The table lists the volume per atom and band gap of 9 crystals that contain potassium, calculated with optB88-vdW in VASP 6.6.1. The mean atomic mass in the table was not a calculated result but followed from the formula.

\begin{tabular}{lrrrr}
\hline
crystal & structure & volume per atom (Å³) & band gap (eV) & mean atomic mass (u) \\
\hline
KGa9Co2 & P6/mmm & 17.749 & 0.000 & 65.37 \\
KIn9Co2 & P6/mmm & 24.107 & 0.000 & 99.20 \\
KZn9Co2 & P6/mmm & 17.810 & 0.000 & 62.12 \\
K3Bi & Fm-3m & 38.915 & 0.338 & 81.57 \\
K3As & Fm-3m & 32.460 & 0.666 & 48.05 \\
K3Sb & Fm-3m & 37.044 & 0.870 & 59.76 \\
K2PtC2 & P-3m1 & 23.609 & 0.981 & 59.46 \\
K2BrCl & P4/mmm & 28.629 & 4.400 & 48.39 \\
K3NaS2O8 & P-3m1 & 14.401 & 5.624 & 23.74 \\
\hline
\end{tabular}

The mean atomic mass mostly fell as the band gap rose across the table. K3Bi and KZn9Co2 went against this tendency. K3Bi had the larger band gap (0.338 eV against 0.000 eV), yet its mean atomic mass (81.57 u) was higher than that of KZn9Co2 (62.12 u). The comparison of K2PtC2 with K3As also went against the tendency: with the larger band gap of the two (0.981 eV against 0.666 eV), K2PtC2 still had the higher mean atomic mass (59.46 u against 48.05 u).